**Crystals that contain iron: net spin moments per atom**

For 16 crystals that contain iron, the net spin moments per atom given here were computed at the LDA level using CP2K. All calculations start from structures relaxed with PBEsol. Of the quantities listed, the mean atomic mass is the one determined by the formula and not by the calculations.

| crystal | structure | mean atomic mass (u) | net moment per atom (μB) |
|---|---|---|---|
| La2AlFeO6 | R-3 | 46 | 0.50 |
| AlInFe2Co4 | R-3m | 61 | 1.27 |
| Fe6Si3GeSn2 | P-6m2 | 61 | 0.53 |
| AlFe2O4 | spinel | 29 | 1.29 |
| AlFeO3 | R32 | 26 | 0.00 |
| MnFeAs | P4/nmm | 62 | 0.00 |
| FeAg2SnS4 | Fmm2 | 65 | 0.00 |
| FeMo2 | CdI2 type | 83 | 0.85 |
| FeHO2 | C2/c | 22 | 0.00 |
| KFeSe2 | C2/c | 63 | 0.00 |
| Fe4B3 | C2/c | 37 | 0.95 |
| FeCoNi | I4mm | 58 | 1.65 |
| ScFeBi2O6 | R3 | 61 | 0.50 |
| FeAs | Pnma | 65 | 0.00 |
| MnFeSb2O6 | R3 | 45 | 0.71 |
| Fe2SiGe | P-6m2 | 53 | 0.59 |

Comparing the mean atomic mass with the net spin moment per atom across the table reveals no consistent pattern. AlInFe2Co4 and MnFeAs have nearly the same mean atomic mass (61 u and 62 u) but clearly different net spin moments per atom (1.27 μB and 0.00 μB).